Crystals that contain germanium: density, mean nearest-neighbour distance and shear modulus

For each of 12 crystals that contain germanium, the table gives density, mean nearest-neighbour distance and shear modulus. Values are results of MACE-MPA-0 calculations carried out with MACE.

```
crystal      structure  density (g/cm³)  mean nearest-neighbour distance (Å)  shear modulus (GPa)
ZrSi2GeO8           Pm              5.0                                1.849                  136
HfSi2GeO8         Pmm2              6.3                                1.816                  133
Ti2GeSnO8         Immm              5.3                                1.947                   99
ZrHfGeSnO8        Pmmm              6.7                                2.028                   89
ZrSiGePbO8          P2              6.6                                1.904                   72
Mn3FeGe4            R3              7.9                                2.398                   71
GeAs            P4/mmm              6.1                                2.709                   42
Zn3FeNi3Ge        P4mm              8.2                                2.520                   42
Cd2GeSnAsP3         Pc              4.7                                2.465                   18
Ge3Pb               Cm              6.4                                2.557                   16
SiGeS4            P2_1              2.5                                2.166                   14
Ge3Sn2Te4Se        R3m              5.9                                2.896                   13
```

In general, the mean nearest-neighbour distance is smaller where the shear modulus is higher. The relation is a tendency, not a rule. A counterexample is GeAs against SiGeS4: its shear modulus is higher (42 GPa against 14 GPa), but its mean nearest-neighbour distance of 2.709 Å is larger than the 2.166 Å of SiGeS4. ZrSiGePbO8 and Mn3FeGe4 have nearly the same shear modulus (72 GPa and 71 GPa) but clearly different mean nearest-neighbour distances (1.904 Å and 2.398 Å). In this table the shear modulus is highest for ZrSi2GeO8 and lowest for Ge3Sn2Te4Se, with values of 136 GPa and 13 GPa. Splitting the table by whether the crystals contain oxygen gives mean shear moduli of 106 GPa for those 5 crystals and 31 GPa for the others.